Listed below are the electron affinity, surface energy and minimum direct gap of 15 films that contain oxygen. All values are calculated, with PBEsol as the method and VASP as the program.

```json
[
  {"crystal": "InHO2(100)", "crystal structure": "Pmn2_1", "film": "8.2 Å", "electron affinity (eV)": 4.75, "surface energy (J/m²)": 1.3, "minimum direct gap (eV)": 1.5},
  {"crystal": "LiInO2(11-20)", "crystal structure": "R-3m", "film": "6.4 Å", "electron affinity (eV)": 4.05, "surface energy (J/m²)": 1.4, "minimum direct gap (eV)": 1.6},
  {"crystal": "MgTa2O6(001)", "crystal structure": "P4_2/mnm", "film": "18.4 Å", "electron affinity (eV)": 4.84, "surface energy (J/m²)": 2.2, "minimum direct gap (eV)": 2.7},
  {"crystal": "AlGaHgO4(11-20)", "crystal structure": "R3m", "film": "7.8 Å", "electron affinity (eV)": 5.46, "surface energy (J/m²)": 0.4, "minimum direct gap (eV)": 1.3},
  {"crystal": "WTeO6(10-10)", "crystal structure": "R-3", "film": "4.4 Å", "electron affinity (eV)": 7.62, "surface energy (J/m²)": 0.7, "minimum direct gap (eV)": 1.1},
  {"crystal": "LuVO4(110)", "crystal structure": "I4_1/amd", "film": "7.4 Å", "electron affinity (eV)": 5.02, "surface energy (J/m²)": 0.9, "minimum direct gap (eV)": 2.6},
  {"crystal": "Sr2HfTiO6(100)", "crystal structure": "I4/m", "film": "8.4 Å", "electron affinity (eV)": 3.17, "surface energy (J/m²)": 1.2, "minimum direct gap (eV)": 3.0},
  {"crystal": "BaSrZn2S2O2(010)", "crystal structure": "Amm2", "film": "3.9 Å", "electron affinity (eV)": 2.38, "surface energy (J/m²)": 0.6, "minimum direct gap (eV)": 2.7},
  {"crystal": "Li2ScInO4(100)", "crystal structure": "I-4m2", "film": "10.6 Å", "electron affinity (eV)": 2.73, "surface energy (J/m²)": 0.9, "minimum direct gap (eV)": 3.0},
  {"crystal": "Al2CO(11-20)", "crystal structure": "P-6m2", "film": "3.5 Å", "electron affinity (eV)": 3.36, "surface energy (J/m²)": 1.3, "minimum direct gap (eV)": 2.5},
  {"crystal": "MgV2O6(110)", "crystal structure": "C2/m", "film": "9.8 Å", "electron affinity (eV)": 4.97, "surface energy (J/m²)": 0.6, "minimum direct gap (eV)": 2.5},
  {"crystal": "V2CdO6(010)", "crystal structure": "C2/m", "film": "3.5 Å", "electron affinity (eV)": 5.17, "surface energy (J/m²)": 0.6, "minimum direct gap (eV)": 2.5},
  {"crystal": "Ge2N2O(010)", "crystal structure": "Cc", "film": "5.4 Å", "electron affinity (eV)": 4.33, "surface energy (J/m²)": 1.1, "minimum direct gap (eV)": 2.7},
  {"crystal": "CaSc2ZrO6(010)", "crystal structure": "P2_1/c", "film": "5.1 Å", "electron affinity (eV)": 1.74, "surface energy (J/m²)": 0.8, "minimum direct gap (eV)": 3.4},
  {"crystal": "ZrTiO4(010)", "crystal structure": "Pc", "film": "14.9 Å", "electron affinity (eV)": 4.20, "surface energy (J/m²)": 1.1, "minimum direct gap (eV)": 3.0}
]
```

- The values of minimum direct gap are bounded by those of CaSc2ZrO6(010) and WTeO6(10-10), at 3.4 eV and 1.1 eV respectively.
- Crystals with a larger electron affinity tend to have a smaller minimum direct gap, although the relation is not strict.
- The comparison of MgTa2O6(001) with LiInO2(11-20) runs against this tendency. Although the electron affinity of MgTa2O6(001) is larger, at 4.84 eV compared with 4.05 eV, its minimum direct gap of 2.7 eV is larger than the 1.6 eV of LiInO2(11-20).
- For InHO2(100) and MgTa2O6(001), the electron affinities agree closely, at 4.75 eV and 4.84 eV, whereas the minimum direct gaps, 1.5 eV and 2.7 eV, are clearly distinct.